**Young's modulus, longitudinal speed of sound and Poisson's ratio for a set of crystals of space group P-3m1 that contain sulfur**

Calculated values of the Young's modulus, longitudinal speed of sound and Poisson's ratio follow for 11 crystals of space group P-3m1 that contain sulfur. The method is SevenNet-l3i5, and the program is SevenNet.

| crystal | Young's modulus (GPa) | longitudinal speed of sound (km/s) | Poisson's ratio |
|---|---|---|---|
| MnCdS2 | 33 | 4.2 | 0.42 |
| Ag3Bi2SbS6 | 41 | 3.5 | 0.39 |
| Ga3Te2S | 42 | 3.4 | 0.35 |
| In3Te2S | 43 | 3.2 | 0.34 |
| Ba8S7O | 46 | 3.9 | 0.32 |
| Eu3Te2S | 51 | 3.0 | 0.22 |
| Pb3Te2S | 54 | 3.0 | 0.28 |
| Sn3Te2S | 56 | 3.5 | 0.29 |
| ScGa2InS6 | 59 | 5.2 | 0.37 |
| Al3Te2S | 76 | 4.5 | 0.27 |
| ScTaS2 | 178 | 5.5 | 0.27 |

The Young's modulus ranges from 33 GPa for MnCdS2 to 178 GPa for ScTaS2. A higher Young's modulus generally goes with a lower Poisson's ratio. ScGa2InS6 and Ba8S7O run against this tendency. ScGa2InS6 has the higher Young's modulus, 59 GPa against 46 GPa, but its Poisson's ratio, 0.37, is higher than the 0.32 of Ba8S7O. The values Al3Te2S 76 GPa, Ga3Te2S 42 GPa, In3Te2S 43 GPa show no steady trend in the Young's modulus down the group.